The table below lists the mean nearest-neighbour distance and surface energy of 17 films with (11-20) faces, all calculated with EAM in LAMMPS.

| crystal | crystal structure | film | mean nearest-neighbour distance (Å) | surface energy (J/m²) |
|---|---|---|---|---|
| TiAl4(11-20) | R-3m | 7.3 Å | 2.72 | 0.991 |
| Ag(11-20) | hcp | 5.7 Å | 2.81 | 1.007 |
| AgAu(11-20) | WC type | 4.4 Å | 2.70 | 1.157 |
| TiAl(11-20) | WC type | 5.7 Å | 2.74 | 1.260 |
| ZrTi2(11-20) | P-6m2 | 4.7 Å | 2.88 | 1.286 |
| AuPd(11-20) | WC type | 5.6 Å | 2.67 | 1.405 |
| MgZr(11-20) | R-3m | 6.1 Å | 2.98 | 1.415 |
| AuPt(11-20) | WC type | 7.0 Å | 2.66 | 1.593 |
| Zr(11-20) | hcp | 8.0 Å | 3.10 | 1.678 |
| AlNi(11-20) | R-3m | 5.5 Å | 2.47 | 1.737 |
| NiPd(11-20) | WC type | 5.3 Å | 2.52 | 1.742 |
| AgPt(11-20) | WC type | 7.0 Å | 2.64 | 1.825 |
| FeNi(11-20) | WC type | 6.2 Å | 2.43 | 1.829 |
| CoPd(11-20) | R-3m | 6.7 Å | 2.55 | 1.905 |
| CoCu(11-20) | R-3m | 6.1 Å | 2.48 | 1.988 |
| FeCo(11-20) | R-3m | 8.9 Å | 2.47 | 2.015 |
| FeCoNi(11-20) | P3m1 | 5.0 Å | 2.45 | 2.027 |

Crystals with a higher surface energy mostly had a smaller mean nearest-neighbour distance. Zr(11-20) did not follow this tendency. Its surface energy was higher than that of AgAu(11-20) (1.678 J/m² against 1.157 J/m²), yet its mean nearest-neighbour distance was larger, at 3.10 Å against 2.70 Å. FeCoNi(11-20) gave the highest surface energy of all the crystals listed (2.027 J/m²), and TiAl4(11-20) gave the lowest surface energy (0.991 J/m²). Among the crystals in the table, 4 contain cobalt. Their mean surface energy came to 1.984 J/m², while the remaining crystals averaged 1.456 J/m².